MACE 0.3.16 calculations at the MACE-MPA-0 level provide the substitution energy and change in volume per atom listed here for 11 point defects in crystals that contain arsenic.

```
crystal,crystal structure,defect,substitution energy (eV),change in volume (%)
Al3B2AsP4,R3m,"O-doped, cell of 40 atoms",-3.59,1.40
In3AsPN,P3m1,"O-doped, cell of 24 atoms",-3.16,2.69
Cu3AsSe4,I-42m,"Ge-doped, cell of 32 atoms",-0.89,-0.41
GaIn2Sb2As,P3m1,"Se-doped, cell of 24 atoms",-0.62,-0.92
Al2In5Sb3As4,R3m,"Zn-doped, cell of 42 atoms",0.10,0.03
ZnSiAs2,I-42d,"Cd-doped, cell of 32 atoms",0.41,1.42
GaAlAs2,R3m,"Mg-doped, cell of 32 atoms",0.47,1.72
RbSn2AsBr2,P-6m2,"S-doped, cell of 24 atoms",0.85,-0.80
Al2Ga3As5,Imm2,"Hg-doped, cell of 30 atoms",1.36,1.95
Li4Zn4As3P,P-43m,"Si-doped, cell of 48 atoms",1.52,0.67
GaB5As3P3,P3m1,"Pb-doped, cell of 36 atoms",3.66,2.44
```

No clear relation between substitution energy and change in volume per atom can be seen in this table. Of all entries, O-doped In3AsPN has the largest change in volume per atom, at 2.69 %, and Se-doped GaIn2Sb2As the smallest, at -0.92 %.

Neutral defects are assumed throughout, and the energies are for exchange of atoms with the pure elements.